**Calculated maximum atomic spin moments for crystals of space group F-43m**

This table gives the maximum atomic spin moments of 15 crystals of space group F-43m. The values are results of calculations with r2SCAN in VASP. Each structure had first been relaxed with a different method, PBEsol. The mean atomic mass is not a result of the calculations. It follows directly from the formula.

```
crystal    max. spin moment of an atom (μB)  mean atomic mass (u)
NbNi4Sn                               0.293                 74.40
Co5N8                                 0.323                 31.29
KLaNbRuO6                             0.809                 46.80
V4GaS8                                1.295                 40.77
NbCo4W                                1.553                 85.41
YHfFe4                                2.305                 81.80
ErScGaAu                              2.807                119.73
ErNi4Ag                               2.860                 84.98
MnFeCoGe                              3.018                 60.59
FeCu6GeS8                             3.176                 47.89
Ta4FeS8                               3.355                 79.70
FeCuRh4S8                             3.384                 56.25
Nb4FeS8                               3.522                 52.61
V4FeS8                                3.572                 39.70
NaEuHfWO6                             6.522                 63.33
```

Here the maximum atomic spin moment does not follow the mean atomic mass in any clear way. The maximum atomic spin moment reaches its maximum for NaEuHfWO6 and its minimum for NbNi4Sn. The two values are 6.522 μB and 0.293 μB.

The mean maximum atomic spin moment is 1.544 μB among the 4 crystals that contain niobium. It is 2.965 μB among all other entries. In the series V4FeS8 3.572 μB, Nb4FeS8 3.522 μB, Ta4FeS8 3.355 μB, one element is replaced by the next one down its group. With each step, the maximum atomic spin moment decreases.